Below are the elastic constant C44 and effective hole mass of 8 crystals of three elements, all calculated with rVV10 using the unnamed code.

| crystal | structure | C44 (GPa) | hole mass (mₑ) |
|---|---|---|---|
| GeBi2Te4 | R-3m | 27 | 0.11 |
| Al2TeSe | R3m | 9 | 0.31 |
| Si2SeS3 | P-3m1 | 9 | 0.57 |
| Sc2Ge2S5 | P-3m1 | 14 | 0.59 |
| Ag2WSe4 | I-42m | 13 | 0.74 |
| MoTeSe | P-6m2 | 15 | 1.03 |
| MoTeSe | P6_3mc | 16 | 1.14 |
| MgGe2Br6 | P-3m1 | 6 | 1.76 |

In this set, GeBi2Te4 has the highest elastic constant C44 and MgGe2Br6 the lowest elastic constant C44, with values of 27 GPa and 6 GPa. I see no clear connection between the elastic constant C44 and the effective hole mass of these crystals. Crystals that contain tellurium (4 of them) average 17 GPa in elastic constant C44, while the others average 10 GPa.